**Elastic constant C33, lattice parameter a and elastic constant C11 of crystals of space group P3m1 that contain carbon**

The table below gives elastic constant C33, lattice parameter a and elastic constant C11 for 14 crystals of space group P3m1 that contain carbon, all calculated with r2SCAN using the unnamed code.

```
crystal,C33 (GPa),a (Å),C11 (GPa)
TaVC,481,3.0105,470.06
Ti3Al2WC2,315,3.0283,340.92
WMoC,533,3.0511,523.13
Ti2NbCN2,517,3.0562,544.31
HfAl2W3C2,341,3.0633,344.14
Nb3Al2WC2,318,3.0820,342.16
HfWC,494,3.1112,437.58
HfNbCN,606,3.1195,550.08
Si5SnC6,524,3.1602,449.64
Hf2VCN2,455,3.1717,475.96
Hf2TiC2N,518,3.1950,519.53
ZrHf2C2N,498,3.2729,511.39
TiNb2SiC4,227,3.3349,297.37
HfTa2SiC4,268,3.3575,316.18
```

Knowing the lattice parameter a of a crystal here tells you little about its elastic constant C11. HfWC and HfNbCN are close in lattice parameter a, at 3.1112 Å and 3.1195 Å, yet their elastic constants C11 are 437.58 GPa and 550.08 GPa.